We report the calculated mean nearest-neighbour distance and bulk modulus of 15 crystals of space group R3m that contain oxygen. All values come from PBEsol runs in VASP.

```
crystal    mean nearest-neighbour distance (Å)  bulk modulus (GPa)
Zn3CdO4                                   1.99              129.90
AgNO3                                     1.53               43.15
Sn4S7O                                    2.43               46.82
MgScGaO4                                  1.97              167.63
TlNO3                                     1.59               17.38
AlGaO3                                    1.89              215.35
RbClO3                                    1.81               16.66
RbIO3                                     2.08               27.60
YAsO3                                     1.89               72.95
AlInO3                                    1.94              196.79
RbBrO3                                    1.95               20.03
MgZnCd2O4                                 2.02              112.67
MgCdO2                                    2.02              108.36
MgZnO2                                    1.97              132.93
HfTiPb2O6                                 2.06              143.85
```

Among these crystals, the bulk modulus of AlGaO3 is highest, at 215.35 GPa. That of RbClO3 is lowest, at 16.66 GPa. The bulk modulus varies without a discernible dependence on the mean nearest-neighbour distance.

Crystals that contain rubidium, 3 in number, average 21.43 GPa in bulk modulus, while the rest average 115.65 GPa. The bulk modulus grows steadily as one element descends its group: RbClO3 16.66 GPa, RbBrO3 20.03 GPa, RbIO3 27.60 GPa. These results say nothing about the synthesis of the crystals, and several of them exist only as computed structures.